The rows hold 6 crystals that contain cadmium. Their volume per atom and effective electron mass are calculated values, obtained with WC in Quantum ESPRESSO. The mean atomic mass is not a calculated result. It follows from the formula.

<table>
<tr><th>crystal</th><th>volume per atom (Å³)</th><th>electron mass (mₑ)</th><th>mean atomic mass (u)</th></tr>
<tr><td>CdTe (zinc blende)</td><td>34.441</td><td>0.052</td><td>120.0</td></tr>
<tr><td>CdSe (zinc blende)</td><td>28.302</td><td>0.042</td><td>95.7</td></tr>
<tr><td>MgCdSeS (P3m1)</td><td>25.367</td><td>0.157</td><td>61.9</td></tr>
<tr><td>CdS (zinc blende)</td><td>24.745</td><td>0.109</td><td>72.2</td></tr>
<tr><td>ZnIn4CdO8 (F-43m)</td><td>13.280</td><td>0.167</td><td>54.6</td></tr>
<tr><td>CdF2 (fluorite)</td><td>13.088</td><td>0.370</td><td>50.1</td></tr>
</table>

CdTe has the largest volume per atom in the table, 34.441 Å³. CdF2 has the smallest volume per atom, 13.088 Å³. Sort the rows by mean atomic mass, and the volume per atom mostly rises along with it. CdS and MgCdSeS go against this. CdS has the higher mean atomic mass (72.2 u against 61.9 u) but the smaller volume per atom (24.745 Å³ against 25.367 Å³). Going down a group gives CdS 24.745 Å³, CdSe 28.302 Å³, CdTe 34.441 Å³. The volume per atom goes up every time.